# Results for crystals of space group P-6m2, elastic constant C12, elastic constant C33 and density of states near the Fermi level

Calculated here with PBEsol in the unnamed plane-wave code: elastic constant C12, elastic constant C33 and density of states near the Fermi level of 11 crystals of space group P-6m2, one row per crystal. Unlike the other columns, the mean atomic mass was not obtained from the calculations. It follows from the formula.

| crystal | C12 (GPa) | C33 (GPa) | mean atomic mass (u) | DOS within 0.2 eV of the Fermi level (states/eV per atom) |
|---|---|---|---|---|
| CrMo3C2N2 | 194.8 | 865.98 | 49.0 | 0.355 |
| TaNbCN | 201.1 | 824.17 | 75.0 | 0.495 |
| TaNb2CN2 | 207.2 | 822.97 | 67.8 | 0.405 |
| TiNb2N3 | 194.0 | 799.33 | 45.9 | 0.396 |
| ZrNb3N4 | 195.2 | 650.63 | 53.2 | 0.216 |
| HfCrN2 | 134.9 | 580.49 | 64.6 | 0.522 |
| HfMo3N4 | 231.6 | 543.51 | 65.3 | 0.503 |
| TiCo6Mo | 185.5 | 527.25 | 62.2 | 0.926 |
| TiAlWC | 93.0 | 321.04 | 67.7 | 0.529 |
| Al2CuAg | 88.8 | 215.25 | 56.3 | 0.253 |
| Cu2SeS | 104.4 | 146.26 | 59.5 | 0.665 |

Range of elastic constant C12: from 88.8 GPa for Al2CuAg up to 231.6 GPa for HfMo3N4. Crystals with a higher elastic constant C33 tend to have a higher elastic constant C12 as well, though not in every case.

Compared with HfMo3N4, CrMo3C2N2 has a higher elastic constant C33, 865.98 GPa against 543.51 GPa, and nevertheless a lower elastic constant C12, 194.8 GPa against 231.6 GPa. Mean elastic constant C12: 194.1 GPa for the 7 crystals that contain nitrogen, 117.9 GPa for all others.